Using GPAW 26.7.0 with PBEsol, the minimum direct gap, electron affinity and ionisation energy were calculated for 7 films with (001) faces. The table below shows what came out.

```
crystal	crystal structure	film	minimum direct gap (eV)	electron affinity (eV)	ionisation energy (eV)
BaH2(001)	Pnma	11.6 Å	2.7	1.248	3.6
BaSrSnO4(001)	–	13 Å, Sr at the surface	2.7	1.951	4.6
Ge2Sn(001)	C2/m	16.2 Å, H-capped	0.2	4.247	4.4
HfO2(001)	–	8 Å, O at the surface	4.2	3.108	7.3
BaLa2ZrO6(001)	P2_1/c	12.0 Å	2.7	1.569	4.2
SiO2(001)	P4_12_12	5.2 Å	3.3	4.629	7.9
TiGeO4(001)	I4_1/a	10.2 Å	2.8	4.684	7.2
```

In this table, a higher ionisation energy mostly comes with a larger minimum direct gap. We should read this as a tendency, since not every pair of crystals follows it. One exception is given by Ge2Sn(001) and BaH2(001), with values of ionisation energy of 4.4 eV and 3.6 eV and values of minimum direct gap of 0.2 eV and 2.7 eV. Here the crystal with the higher ionisation energy, Ge2Sn(001), has the smaller minimum direct gap. Of all the crystals in the table, HfO2(001) has the largest minimum direct gap, at 4.2 eV, and Ge2Sn(001) has the smallest minimum direct gap, at 0.2 eV.